## Calculated band gaps for crystals of three elements

Below you find the band gaps of 8 crystals of three elements. None of these values were measured. They were calculated with rVV10 in VASP. Before these calculations, the structures were relaxed. The method used for that step was r2SCAN+D3(BJ). The mean atomic mass is not a calculated result. It follows directly from the chemical formula.

| crystal | structure | mean atomic mass (u) | band gap (eV) |
|---|---|---|---|
| B2PN | Cm | 16.65 | 0.0 |
| BiTeI | P6_3mc | 154.49 | 1.1 |
| HfPt2S6 | P-31m | 84.56 | 1.0 |
| NbW3S8 | Pmm2 | 75.08 | 0.0 |
| BiSbTe3 | P2_1/m | 142.71 | 0.2 |
| Sn4Se5S3 | Cm | 80.49 | 0.7 |
| B2AsN | Cm | 27.64 | 0.0 |
| ZrSnSe4 | C2/m | 87.64 | 0.0 |

There is a tendency in the table. Crystals with a higher mean atomic mass generally show a larger band gap. It holds for most crystals, but not necessarily for all. Here is one exception. The mean atomic mass of BiSbTe3 is 142.71 u, and that of HfPt2S6 is 84.56 u. So BiSbTe3 has the higher mean atomic mass. But the band gap of BiSbTe3 is smaller: 0.2 eV, compared with 1.0 eV for HfPt2S6.